In this section I turn to 12 crystals that contain carbon. Their density and mean nearest-neighbour distance, as listed below, come from calculations with PBEsol that I carried out in GPAW 26.7.0. I have included the mean atomic mass for reference. It is taken from the formula, not computed.

| crystal | density (g/cm³) | mean nearest-neighbour distance (Å) | mean atomic mass (u) |
|---|---|---|---|
| Si4GeC3 (P6_3mc) | 3.6 | 1.9743 | 28 |
| CuC6 (P6/mmm) | 3.7 | 1.5591 | 19 |
| Si2Ge3C (P3m1) | 4.3 | 2.1658 | 48 |
| SnCO4 (P2_1) | 4.8 | 1.5834 | 32 |
| Sc3RhC4 (Immm) | 5.2 | 1.8722 | 36 |
| Ge7C3 (Imm2) | 5.7 | 2.0061 | 54 |
| Zr3CN2 (C2/m) | 7.2 | 2.2791 | 52 |
| TiNb3CN3 (P4/mmm) | 7.6 | 2.1768 | 48 |
| Nb2CN (Cmmm) | 8.2 | 2.1760 | 53 |
| Ge2SnPb5C4 (P3m1) | 8.8 | 2.3987 | 112 |
| Hf3Ti3C4 (P3m1) | 8.9 | 2.1584 | 73 |
| Ta6AlSiC4 (P-6m2) | 12.8 | 2.2800 | 99 |

By and large, mean nearest-neighbour distance and mean atomic mass move in the same direction in this table. A counterexample: TiNb3CN3 (mean nearest-neighbour distance 2.1768 Å, mean atomic mass 48 u) and Ge7C3 (mean nearest-neighbour distance 2.0061 Å, mean atomic mass 54 u). The mean nearest-neighbour distance of TiNb3CN3 is larger, yet its mean atomic mass is lower. No crystal in the table exceeds Ge2SnPb5C4 in mean nearest-neighbour distance (2.3987 Å), and none falls below CuC6 (1.5591 Å).